Crystals of space group P-3m1 that contain oxygen: band gap and lattice parameter c

We start from a table of 6 crystals of space group P-3m1 that contain oxygen. For each one it gives the band gap and lattice parameter c, as calculated with HSE06+D3 in VASP 6.6.1. Calculations of this kind do not tell us whether all of these crystals can be made. Some of them exist only on paper.

| crystal | band gap (eV) | c (Å) |
|---|---|---|
| TiN2O6F2 | 3.01 | 5.9507 |
| TiP2O6F2 | 4.13 | 6.0236 |
| ZrW2O8 | 5.04 | 6.1825 |
| HfW2O8 | 5.26 | 6.1979 |
| ZrMo2O8 | 4.74 | 6.0601 |
| TiAs2O6F2 | 4.28 | 6.0600 |

If you rank the crystals by lattice parameter c and then by band gap, you obtain the same list both times. Going down the group, the lattice parameter c rises at each step: TiN2O6F2 5.9507 Å, TiP2O6F2 6.0236 Å, TiAs2O6F2 6.0600 Å. The lattice parameter c ranges from 5.9507 Å for TiN2O6F2 up to 6.1979 Å for HfW2O8.